Using rSCAN as implemented in VASP, the density of states near the Fermi level and Fermi velocity of 8 crystals that contain rhodium were calculated. The results are shown below. Before these calculations, the structures were relaxed with PBEsol.

| crystal | structure | DOS within 0.2 eV of the Fermi level (states/eV per atom) | mean Fermi velocity (×10⁵ m/s) |
|---|---|---|---|
| FePd2Rh | Heusler | 1.224 | 2.55 |
| CoRh | P3m1 | 1.159 | 3.21 |
| TiRh | P4/nmm | 1.108 | 3.08 |
| CoRh | R-3m | 1.054 | 4.16 |
| Co2RhRu | P3m1 | 0.996 | 3.63 |
| CoRh | WC type | 0.792 | 4.57 |
| MnNiRhSn | F-43m | 0.697 | 4.33 |
| RhAs | NiAs type | 0.556 | 6.18 |

Of all entries, RhAs has the lowest density of states near the Fermi level at 0.556 states/eV per atom, and FePd2Rh the highest at 1.224 states/eV per atom. Taken as a whole, the table shows a tendency for the density of states near the Fermi level to be lower in crystals whose Fermi velocity is higher. Not every pair follows the pattern. For CoRh (P3m1) and TiRh, the Fermi velocities are 3.21 ×10⁵ m/s and 3.08 ×10⁵ m/s, so CoRh (P3m1) has the higher Fermi velocity, yet the densities of states near the Fermi level are 1.159 states/eV per atom and 1.108 states/eV per atom, and the density of states near the Fermi level of CoRh (P3m1) is the higher one.